## Crystals of space group P6/mmm that contain silicon and their lattice parameter a and minimum optical phonon frequency

Calculations with PBEsol in the unnamed code gave the lattice parameter a and minimum optical phonon frequency of 6 crystals of space group P6/mmm that contain silicon. The table shows the results.

```
crystal	a (Å)	min. optical phonon at Γ (cm⁻¹)
BaSi2	4.0911	-80.8
ZrCo6Si6	4.8492	-97.4
LaRh3Si2	5.5687	61.3
LaPd2Si3	5.3410	41.9
ThRu3Si2	5.5707	-52.4
LaIr3Si2	5.5921	69.2
```

There is a trend between the lattice parameter a and the minimum optical phonon frequency. Crystals with a larger lattice parameter a mostly show a higher minimum optical phonon frequency. An exception is ZrCo6Si6. Its lattice parameter a of 4.8492 Å is larger than the 4.0911 Å of BaSi2. Its minimum optical phonon frequency of −97.4 cm⁻¹ is lower than the −80.8 cm⁻¹ of BaSi2. In this table, the minimum optical phonon frequency of LaIr3Si2 is the highest, at 69.2 cm⁻¹. That of ZrCo6Si6 is the lowest, at −97.4 cm⁻¹. With 5.5707 Å and 5.5921 Å, ThRu3Si2 and LaIr3Si2 hardly differ in lattice parameter a. In minimum optical phonon frequency they clearly do, with −52.4 cm⁻¹ and 69.2 cm⁻¹. Negative values in the phonon table mark imaginary frequencies. Where they occur, the structure is not stable in this form.